Point defects in crystals that contain tellurium: distance to the site's neighbours and maximum gap near the Fermi level

The distance to the site's neighbours and maximum gap near the Fermi level of 12 point defects in crystals that contain tellurium were calculated with PBE+D3(BJ) in Quantum ESPRESSO, and the results are collected in the following table.

```
crystal      crystal structure                                              defect  mean distance to neighbours (Å)  max. gap near the Fermi level (eV)
Sb2Te3                       –                                     16.7% Br, sheet                           3.1917                                 0.3
BiSbTe2S                   R3m                          Br-doped, cell of 35 atoms                           3.1342                                 0.2
PbBi2Sb2Te7               P3m1                          Cd-doped, cell of 36 atoms                           3.0526                                 0.4
BiTeCl                  P6_3mc    25% Sb, +4.5% biaxial strain in the (0001) plane                           2.9720                                 0.5
Sb2Te2Se                     –                                       25% As, sheet                           2.9719                                 0.7
InSb3Te3Se3                R3m                                            16.7% Sn                           2.9311                                 0.3
In8Te2Se3S3               P3m1                                            4.17% Pb                           2.8710                                 0.3
Bi2TeSe2                  R-3m                                            12.5% As                           2.8651                                 0.4
TeSe5                       C2                           I-doped, cell of 24 atoms                           2.8410                                 0.2
Sb2Te2S                     P1                          Bi-doped, cell of 30 atoms                           2.7832                                 0.2
GaInTeSe                   R3m  14.3% Hg, −2.4% biaxial strain in the (0001) plane                           2.6752                                 0.6
Al4TeSeS2                 P3m1                                              25% Zn                           2.3344                                 0.2
```

No clear relation between maximum gap near the Fermi level and distance to the site's neighbours is apparent in this table. Among the entries, 6 crystals contain antimony. Their mean distance to the site's neighbours is 3.0108 Å, against 2.7598 Å for the rest of the table. With 3.1917 Å, Sb2Te3 with 16.7% Br has the largest distance to the site's neighbours of all entries, whereas the distance to the site's neighbours of Al4TeSeS2 with 25% Zn, 2.3344 Å, is the smallest.